Band gaps for a set of crystals that contain indium

For 7 crystals that contain indium, the band gaps were calculated in the unnamed plane-wave code at the r2SCAN level and are listed below. Before these calculations, all structures were relaxed using PBEsol. The column for mean atomic mass follows from each formula and is not an output of the calculations.

```
crystal,mean atomic mass (u),band gap (eV)
In2Co3Pd3Sn2 (Pmm2),96.31,0.0
Ga4InAuSe8 (F-43m),87.32,0.0
In6S7 (P2_1/m),70.26,0.3
Zn3GaInO6 (R3m),43.33,1.5
In2CdO4 (spinel),58.01,1.6
Al2GaInS5O (P1),41.48,1.9
Al2Ga2InN5 (R3m),37.83,2.1
```

Mean atomic mass and band gap tend to move in opposite directions here, with some exceptions. Against the tendency, In2CdO4 shows a higher mean atomic mass than Zn3GaInO6 (58.01 u vs. 43.33 u), while its band gap is larger (1.6 eV vs. 1.5 eV). Of the crystals in the table, 3 contain oxygen. Their mean band gap is 1.7 eV, compared with 0.6 eV for the remainder.